## Computed distance to the site's neighbours and change in volume per atom for point defects in crystals that contain nitrogen

Calculations with PET-OMat-S in UPET gave the distance to the site's neighbours and change in volume per atom listed here for 12 point defects in crystals that contain nitrogen.

| crystal | crystal structure | defect | mean distance to neighbours (Å) | change in volume (%) |
|---|---|---|---|---|
| SiGe5N8 | F-43m | Al-doped, cell of 28 atoms | 1.91 | 0.306 |
| Zr3HfN4 | Pm-3m | Ti-doped, cell of 32 atoms | 2.29 | -0.755 |
| Si5GeN8 | Pm | In-doped, cell of 42 atoms | 2.04 | 3.297 |
| AlIn7N8 | P-42m | 14.3% Hg | 2.31 | 1.334 |
| Li3N | P6/mmm | Ni-doped, cell of 32 atoms | 2.13 | -1.719 |
| HfTi3C3N | R3m | Na-doped, cell of 32 atoms | 2.33 | -0.287 |
| NbN | I4_1md | 10% Ge | 2.44 | 6.497 |
| Ge3N4 | P6_3/m | Sb-doped, cell of 28 atoms | 1.98 | 2.728 |
| Al2PN | P3m1 | 11.1% Si | 2.37 | -0.180 |
| AlN | zinc blende | C-doped, cell of 32 atoms | 1.94 | 1.317 |
| GaAlN2 | P3m1 | Mg-doped, cell of 36 atoms | 2.06 | 1.369 |
| TiNb2Mo2N5 | P3m1 | 16.7% V | 2.14 | -0.960 |

In this set, the change in volume per atom did not follow the distance to the site's neighbours in any recognisable pattern. The mean distance to the site's neighbours was 1.98 Å for the 3 crystals that contain germanium, against 2.22 Å for the rest.